Crystals that contain zirconium, volume per atom and formation energy from calculation

Listed are 16 crystals that contain zirconium with their volume per atom and formation energy, as calculated with PBEsol in GPAW. Unlike the other quantities, the mean atomic mass is taken from the formula rather than calculated.

| crystal | structure | volume per atom (Å³) | formation energy (eV/atom) | mean atomic mass (u) |
|---|---|---|---|---|
| Ca2ZrTiO6 | Fm-3m | 12.5 | -3.18 | 32 |
| Zr3TiO8 | I-42m | 10.8 | -3.42 | 37 |
| BaZrAl2O6 | R32 | 10.8 | -2.95 | 38 |
| Zr2Ti2NbN5 | Immm | 10.6 | -1.75 | 44 |
| ZrTi3Si3Ge | Pm | 15.5 | -0.82 | 49 |
| ZrNi2PdSi4 | Pm | 14.1 | -0.55 | 53 |
| Zr2CdHgS6 | R32 | 22.0 | -1.01 | 69 |
| Zr3HfSi4Ge4 | C222 | 16.8 | -0.63 | 71 |
| SrZrZn6Ge3 | P-6 | 17.5 | -0.29 | 72 |
| SrZrRu6Si4 | P6/mmm | 15.8 | -0.45 | 75 |
| ZrGe2 | Fddd | 17.6 | -0.65 | 79 |
| ZrSnTeSeS2 | Pc | 25.8 | -0.80 | 80 |
| Zr2AlRu3 | P-3m1 | 15.6 | -0.68 | 85 |
| ZrNb2 | I4/mmm | 18.9 | 0.04 | 92 |
| ZrAg | CsCl type | 19.5 | -0.01 | 100 |
| ZrNbPt2 | Amm2 | 17.2 | -0.76 | 144 |

Among these crystals the volume per atom is largest for ZrSnTeSeS2 (25.8 Å³) and smallest for Zr2Ti2NbN5 (10.6 Å³). A higher mean atomic mass tends to go with a larger volume per atom. The tendency does not hold for Zr2AlRu3 and Zr2CdHgS6: the mean atomic mass of Zr2AlRu3 is higher (85 u against 69 u), while its volume per atom is smaller (15.6 Å³ against 22.0 Å³).